# Substitution energy and distance to the site's neighbours of bismuth-doped crystals

The table lists substitution energy and distance to the site's neighbours for 11 bismuth-doped crystals, calculated at the PET-OMat-S+D3(BJ) level with UPET.

```
crystal    crystal structure                                                                defect  substitution energy (eV)  mean distance to neighbours (Å)
W4SeS7                  P3m1                                            Bi-doped, cell of 36 atoms                     2.522                             2.85
Mo2TeSe3                P3m1  Bi-doped, −1.5% biaxial strain in the (0001) plane, cell of 24 atoms                     1.724                             2.83
KMgAs                 P4/nmm                                            Bi-doped, cell of 24 atoms                     2.479                             2.92
SnSeS                   P3m1  Bi-doped, −1.2% biaxial strain in the (0001) plane, cell of 27 atoms                     1.611                             3.01
SiC                   P6_3mc                                            Bi-doped, cell of 32 atoms                     5.498                             2.14
ZrPtS4                  P3m1                                            Bi-doped, cell of 24 atoms                     4.707                             2.70
MoTeS                      –                                     Bi-doped, sheet, cell of 36 atoms                     0.870                             2.86
WS2                 P6_3/mmc                                            Bi-doped, cell of 24 atoms                     2.515                             2.85
CdHg4Te5               I-4m2                                            Bi-doped, cell of 30 atoms                     0.676                             3.03
Sr3Ti2O7              I4/mmm                                            Bi-doped, cell of 48 atoms                     8.189                             2.14
GeSn2Se5S                  –                                     Bi-doped, sheet, cell of 27 atoms                     0.947                             2.83
```

The substitution energy is highest for Bi-doped Sr3Ti2O7, at 8.189 eV, and lowest for Bi-doped CdHg4Te5, at 0.676 eV. Distance to the site's neighbours and substitution energy tend to move in opposite directions across the table. One departure: Bi-doped KMgAs exceeds Bi-doped GeSn2Se5S in distance to the site's neighbours (2.92 Å against 2.83 Å), while its substitution energy of 2.479 eV is higher than the 0.947 eV of Bi-doped GeSn2Se5S. A mean substitution energy of 1.090 eV holds for the 3 crystals that contain tellurium, compared with 3.558 eV for the others. Defect energies are for neutral defects, with atoms exchanged with the pure elements.